Calculations with PET-MAD-S 1.6 in UPET provided the change in volume per atom and distance to the site's neighbours of the 15 nitrogen-doped crystals collected in the following table.

```
crystal    crystal structure                                                            defect  change in volume (%)  mean distance to neighbours (Å)
HfNbC2                  R-3m                                         N-doped, cell of 28 atoms                 −0.20                           2.3016
Nb2C               CdI2 type                                         N-doped, cell of 27 atoms                 −0.26                           2.1876
SiC                   I4/mmm  N-doped, +2% biaxial strain in the (001) plane, cell of 32 atoms                  0.01                           2.0733
HfTa4C5                 C2/m                                         N-doped, cell of 30 atoms                 −0.10                           2.3007
SnTe               rock salt                                         N-doped, cell of 32 atoms                 −0.25                           2.9407
HfTa3C4                Pm-3m                                         N-doped, cell of 32 atoms                 −0.08                           2.3018
V2AlC               P6_3/mmc                                         N-doped, cell of 32 atoms                 −0.48                           2.0034
Ge3Sn2C                 P3m1                                         N-doped, cell of 24 atoms                  0.80                           1.9381
TiC                rock salt                                         N-doped, cell of 32 atoms                 −0.47                           2.1689
AlGa2SbP2               P3m1                                         N-doped, cell of 24 atoms                 −4.03                           2.0914
In2CS                   P3m1                                         N-doped, cell of 36 atoms                 −0.41                           2.2512
TaVC2                 P4/mmm                                         N-doped, cell of 32 atoms                 −0.15                           2.2218
Zr5Al2C3                R-3m                                         N-doped, cell of 30 atoms                 −0.70                           2.3165
BaRuO3              P6_3/mmc                                         N-doped, cell of 30 atoms                  0.48                           1.8858
HfWC                    P3m1                                         N-doped, cell of 27 atoms                 −0.34                           2.1903
```

The distance to the site's neighbours ranges from 1.8858 Å for N-doped BaRuO3 to 2.9407 Å for N-doped SnTe. Within this table, the change in volume per atom and the distance to the site's neighbours show no clear relation to each other.